### Computed Fermi velocities for a set of crystals that contain niobium

Using the unnamed code, we computed the Fermi velocities of 7 crystals that contain niobium at the r2SCAN+SOC level. The results are listed in the table. All calculations were performed on structures that had previously been relaxed with r2SCAN. The mean atomic mass listed in the table is not a calculated quantity but follows directly from the chemical formula.

```
crystal   structure  mean atomic mass (u)  mean Fermi velocity (×10⁵ m/s)
NbAlC           R3m                    44                             5.9
NbPt2Mo        Pmm2                   145                             5.3
HfNbC           R3m                    94                             4.0
ZrNbC           R3m                    65                             4.0
TaNbN2         P3m1                    75                             3.3
NbAlRhMo       P4mm                    80                             2.9
TaNbP2         P3m1                    84                             2.4
```

Across the crystals listed, the mean atomic mass gives no reliable indication of the Fermi velocity. With a Fermi velocity of 5.9 ×10⁵ m/s, NbAlC stands at the upper end of the range, while TaNbP2, at 2.4 ×10⁵ m/s, marks the lower end. The 3 crystals that contain carbon have a mean Fermi velocity of 4.6 ×10⁵ m/s, compared with 3.5 ×10⁵ m/s for the remaining crystals.